Computed elastic constant C13 and elastic constant C33 for crystals of space group P-3m1

The elastic constant C13 and elastic constant C33 of 14 crystals of space group P-3m1 were computed with PET-OMat-S. UPET was used for all runs, and the table shows the results.

```
crystal,C13 (GPa),C33 (GPa)
MnTl2CoCl6,4,39
Hf2InS3,15,36
Na2CoGeO4,22,198
La2TeS2,34,79
Ni5Te8,41,71
B2PN,53,561
VAuTe2,53,102
Zr4In2CN,63,209
YTaBe2Si2,67,215
CoCu2,86,274
CoRh,112,403
Hf4Mo2BN,124,246
VCr5C4,151,385
TiTa2CN2,218,398
```

Crystals with a higher elastic constant C33 mostly have a higher elastic constant C13 as well. Compare B2PN with Hf4Mo2BN. The elastic constant C33 is 561 GPa for B2PN and 246 GPa for Hf4Mo2BN. The elastic constant C13 is 53 GPa for B2PN and 124 GPa for Hf4Mo2BN, so it is lower for the crystal with the higher elastic constant C33. With almost equal elastic constants C33 (403 GPa and 398 GPa), CoRh and TiTa2CN2 still differ clearly in elastic constant C13: 112 GPa against 218 GPa. The mean elastic constant C33 is 84 GPa for the 3 crystals that contain tellurium, and 269 GPa for the others.